The maximum gap near the Fermi level and maximum atomic spin moment tabulated here were calculated for 19 point defects in crystals that contain oxygen. The calculations used PBE and were run in CP2K. Each structure had already been relaxed with r2SCAN, and these calculations were performed on the resulting geometries.

| crystal | crystal structure | defect | max. gap near the Fermi level (eV) | max. spin moment of an atom (μB) |
|---|---|---|---|---|
| ZrHfO4 | I4_1/a | Y-doped, cell of 24 atoms | 4.3 | 0.1 |
| Mg2SiSnO6 | R3 | Ga-doped, cell of 40 atoms | 3.8 | 0.1 |
| Li2GeO3 | Cmc2_1 | Al-doped, cell of 36 atoms | 3.5 | 0.5 |
| LuYTa2O8 | C2 | middle pair of N dopants, cell of 24 atoms | 3.2 | 0.0 |
| ScSbO4 | I-4 | Cd-doped, cell of 48 atoms | 3.2 | 0.2 |
| RbLuO2 | R-3m | H interstitial, cell of 29 atoms | 2.9 | 0.2 |
| YTaO4 | P2/c | 6.25% N | 2.6 | 0.7 |
| SrSnB2O6 | R-3 | Bi-doped, cell of 40 atoms | 2.6 | 0.3 |
| Li2TaNbO6 | R3 | Li-on-Ta antisite, cell of 40 atoms | 2.3 | 1.1 |
| Na3ClO | Pm-3m | Se-doped, cell of 40 atoms | 2.2 | 0.3 |
| Sc2SO2 | P6_3/mmc | Sc vacancy, cell of 29 atoms | 2.1 | 0.2 |
| CaMo2PbO8 | I-4 | H interstitial, cell of 25 atoms | 1.9 | 0.9 |
| Ta2O5 | C2/m | 5% N | 1.9 | 0.8 |
| TiO2 | rutile | Ti vacancy, cell of 23 atoms | 1.4 | 1.1 |
| MgCr2O4 | I4_1/amd | O vacancy, cell of 27 atoms | 1.2 | 3.2 |
| Hf2SiSnO8 | I-4m2 | V-doped, cell of 24 atoms | 1.2 | 1.2 |
| ZnCr2O4 | I4_1/amd | O vacancy, cell of 27 atoms | 1.0 | 3.1 |
| CsAuO | I4/mmm | 25% F | 0.8 | 0.3 |
| K3TaNb2O9 | Cm | 11.1% N | 0.7 | 0.9 |

Of the crystals listed, Y-doped ZrHfO4 has the largest maximum gap near the Fermi level, at 4.3 eV, and K3TaNb2O9 with 11.1% N the smallest maximum gap near the Fermi level, at 0.7 eV. As a rule, though not without exceptions, the crystals with a larger maximum gap near the Fermi level are those with a smaller maximum atomic spin moment. The Li-on-Ta antisite in Li2TaNbO6 and CsAuO with 25% F illustrate an exception: the maximum gap near the Fermi level of the Li-on-Ta antisite in Li2TaNbO6 (2.3 eV) is larger than that of CsAuO with 25% F (0.8 eV), but the maximum atomic spin moment of the Li-on-Ta antisite in Li2TaNbO6 (1.1 μB) is larger than that of CsAuO with 25% F (0.3 μB).